This section collects maximum atomic spin moment and gap between filled and empty levels for 6 point defects in crystals that contain sulfur. All values are my own AM05 results from SIESTA 5.4.2. I took the structures from an earlier relaxation at the PBE level.

```
crystal,crystal structure,defect,max. spin moment of an atom (μB),gap between filled and empty levels (eV)
MgCdS2,P3m1,"Mn-doped, cell of 36 atoms",4.5,1.612
MnZnS2,Cm,"Zn-on-Mn antisite, cell of 32 atoms",4.4,1.171
KSbP2S7,C2,"Sb-on-S antisite (site 1 of 4), cell of 33 atoms",0.7,0.548
LiScS2,P3m1,"As-doped, cell of 36 atoms",0.6,0.424
MoS2,–,"Mo-on-S antisite, sheet, cell of 36 atoms",1.8,0.206
S,P3_121,"Br-doped, cell of 27 atoms",0.2,0.169
```

Where the gap between filled and empty levels is larger, the maximum atomic spin moment tends to be larger too. The Sb-on-S antisite in KSbP2S7 and the Mo-on-S antisite in MoS2 go against this: the Sb-on-S antisite in KSbP2S7 has the larger gap between filled and empty levels of the two (0.548 eV against 0.206 eV), yet its maximum atomic spin moment is smaller (0.7 μB against 1.8 μB). At the top end of maximum atomic spin moment is Mn-doped MgCdS2 with 4.5 μB. At the bottom end is Br-doped S with 0.2 μB.